### Mean nearest-neighbour distance and bulk modulus of crystals that contain silicon

The table lists 8 crystals that contain silicon. For each, it gives the mean nearest-neighbour distance and bulk modulus. All values were calculated with LDA in SIESTA 5.4.2.

| crystal | structure | mean nearest-neighbour distance (Å) | bulk modulus (GPa) |
|---|---|---|---|
| SiS2 | I-42d | 2.14 | 35 |
| Mg8SiGe3 | Pm-3m | 2.73 | 59 |
| Li2CdSi | Heusler | 2.67 | 59 |
| SiSn | Pmma | 2.50 | 63 |
| CoSiGe | P4/nmm | 2.33 | 163 |
| Sr2SiGeO6 | Fm-3m | 1.98 | 205 |
| SiC | P6_3mc | 1.88 | 227 |
| SiO2 | rutile | 1.76 | 304 |

Mg8SiGe3 has the largest mean nearest-neighbour distance in the table, at 2.73 Å. SiO2 has the smallest, at 1.76 Å. Compare the bulk modulus with the mean nearest-neighbour distance. Crystals with a higher bulk modulus mostly have a smaller mean nearest-neighbour distance. This is a tendency, not a rule. Not every pair fits. SiSn has the higher bulk modulus, 63 GPa compared with 35 GPa for SiS2. Its mean nearest-neighbour distance, 2.50 Å, is larger than the 2.14 Å of SiS2.